## Mean nearest-neighbour distance, density and minimum direct gap calculated for crystals of space group C2

Using ABINIT with PBEsol, we computed the mean nearest-neighbour distance, density and minimum direct gap of 10 crystals of space group C2, and the table reports the results. The mean atomic mass needs no calculation, since it follows from the chemical formula alone.

```
crystal    mean nearest-neighbour distance (Å)  mean atomic mass (u)  density (g/cm³)  minimum direct gap (eV)
TaNb3N4                                  2.204                  64.5           10.040                     0.65
K2GePbO4                                 2.076                  52.8            4.996                     2.97
Hf2SnO6                                  1.930                  63.5            4.562                     3.70
Ge2SnO6                                  1.775                  40.0            4.516                     2.69
YScSi2O7                                 1.726                  27.5            3.781                     4.95
ScAlSi2O7                                1.693                  21.8            3.480                     4.77
HfTi2O6                                  1.817                  41.1            3.291                     3.98
Ti2SnO6                                  1.818                  34.5            3.050                     3.66
Si3SnO8                                  1.648                  27.6            2.936                     3.55
ZrSi2O6                                  1.658                  27.0            2.872                     5.47
```

A larger mean nearest-neighbour distance is mostly accompanied by a higher mean atomic mass in this set, though not in every case. Compared with Si3SnO8, ScAlSi2O7 has a larger mean nearest-neighbour distance (1.693 Å versus 1.648 Å) but a mean atomic mass that is lower (21.8 u versus 27.6 u), contrary to the general tendency. The mean nearest-neighbour distance ranges from 1.648 Å for Si3SnO8 to 2.204 Å for TaNb3N4.